# Crystals that contain selenium, formation energy and density from calculation

Table contents: formation energy and density of 12 crystals that contain selenium, from SevenNet-0 calculations performed with SevenNet.

```
crystal      structure  formation energy (eV/atom)  density (g/cm³)
Al2SeO2         I4/mmm                      -1.934            4.410
Mg6SeS5           P3m1                      -1.382            2.247
Mg3Cd3Se2S4       P3m1                      -0.974            3.710
Zn3SeS2             R3                      -0.770            4.398
Cs2GaBSe6         P2_1                      -0.694            4.081
ZnCd2TeSe2        Imm2                      -0.585            5.356
AlCuSe2            R3m                      -0.579            4.601
Pb2SeS          Pmn2_1                      -0.553            7.624
AlAuSe2            R3m                      -0.432            5.929
CsMo2Se6         Fd-3m                      -0.399            4.697
Co3Sn2Se2         R-3m                      -0.260            8.027
Ge3SnSe4          Cmmm                      -0.253            5.592
```

Among the listed crystals, density is highest for Co3Sn2Se2 (8.027 g/cm³) and lowest for Mg6SeS5 (2.247 g/cm³). In most cases the formation energy is higher where the density is higher. Al2SeO2 deviates from this trend: its density (4.410 g/cm³) exceeds that of Mg3Cd3Se2S4 (3.710 g/cm³), yet its formation energy (-1.934 eV/atom) is lower than that of Mg3Cd3Se2S4 (-0.974 eV/atom). Pb2SeS and CsMo2Se6 also depart from the trend. Pb2SeS has the higher density (7.624 g/cm³ against 4.697 g/cm³), but its formation energy is lower than that of CsMo2Se6 (-0.553 eV/atom against -0.399 eV/atom).